Table of distance to the site's neighbours and change in volume per atom for mercury-doped crystals

For 13 mercury-doped crystals, the table gives the distance to the site's neighbours and change in volume per atom as calculated with PBEsol in the unnamed code.

\begin{tabular}{lrrrr}
\hline
crystal & crystal structure & defect & mean distance to neighbours (Å) & change in volume (\%) \\
\hline
Na2Be2O3 & P2\_1/c & Hg-doped, cell of 28 atoms & 2.44 & 3.46 \\
AlGa2N3 & Imm2 & Hg-doped, cell of 30 atoms & 2.21 & 2.57 \\
AlAgS2 & P3m1 & Hg-doped, cell of 36 atoms & 2.66 & 1.99 \\
ZnSe & zinc blende & Hg-doped, cell of 54 atoms & 2.61 & 0.98 \\
ScAl2N3 & P6\_3mc & Hg-doped, cell of 36 atoms & 2.20 & 0.72 \\
ZnCdSi2As4 & I-4 & Hg-doped, cell of 64 atoms & 2.61 & 0.70 \\
Ga3In4As7 & R3m & Hg-doped, cell of 42 atoms & 2.63 & 0.68 \\
Al4Ga2As3P3 & P3m1 & Hg-doped, cell of 48 atoms & 2.51 & 0.67 \\
GaAlSb2 & I-42d & Hg-doped, cell of 40 atoms & 2.75 & 0.55 \\
CdAg5Sn2 & Pmm2 & Hg-doped, cell of 32 atoms & 3.02 & 0.24 \\
CdTe & wurtzite & Hg-doped, cell of 36 atoms & 2.82 & 0.05 \\
Sc6InCd & P-6m2 & Hg-doped, cell of 48 atoms & 3.13 & -0.30 \\
AlGaIn2Sb3As & Cm & Hg-doped, cell of 32 atoms & 2.72 & -0.61 \\
\hline
\end{tabular}

Hg-doped Na2Be2O3 has the largest change in volume per atom in the table, 3.46 %, and Hg-doped AlGaIn2Sb3As has the smallest change in volume per atom, -0.61 %. Crystals with a larger change in volume per atom mostly have a smaller distance to the site's neighbours. Hg-doped AlAgS2 and Hg-doped Al4Ga2As3P3 break the tendency. The change in volume per atom is larger for Hg-doped AlAgS2 (1.99 %, against 0.67 %), while the distance to the site's neighbours is larger for Hg-doped AlAgS2 (2.66 Å, against 2.51 Å). Splitting the table, we find a mean change in volume per atom of -0.08 % among the 3 crystals that contain indium and 1.19 % among the remaining ones.